# Crystals of space group Fmmm: densities

The densities given here for 8 crystals of space group Fmmm are computed values. They come from r2SCAN calculations carried out with the unnamed plane-wave code. The mean atomic mass is not a calculated result. It follows directly from the chemical formula.

```
crystal,density (g/cm³),mean atomic mass (u)
Re,19.6,186.21
Hf,12.2,178.49
I,5.2,126.90
In,6.9,114.82
Y,4.4,88.91
Ti,4.3,47.87
Mg,1.7,24.30
B,2.7,10.81
```

The mean atomic mass generally increases with the density. This holds for most, though not necessarily all, of the crystals. In and I run against this trend. In has the higher density (6.9 g/cm³ against 5.2 g/cm³). Yet its mean atomic mass is lower, at 114.82 u against 126.90 u. I is less dense than In, although its atoms are heavier. The reason is the space each atom occupies. The volume per atom is 40.55 Å³ for I and 27.59 Å³ for In. Since density is mean atomic mass over volume per atom, the larger volume of I outweighs its heavier atoms. Of all crystals listed, Re has the highest density (19.6 g/cm³). Mg has the lowest density (1.7 g/cm³).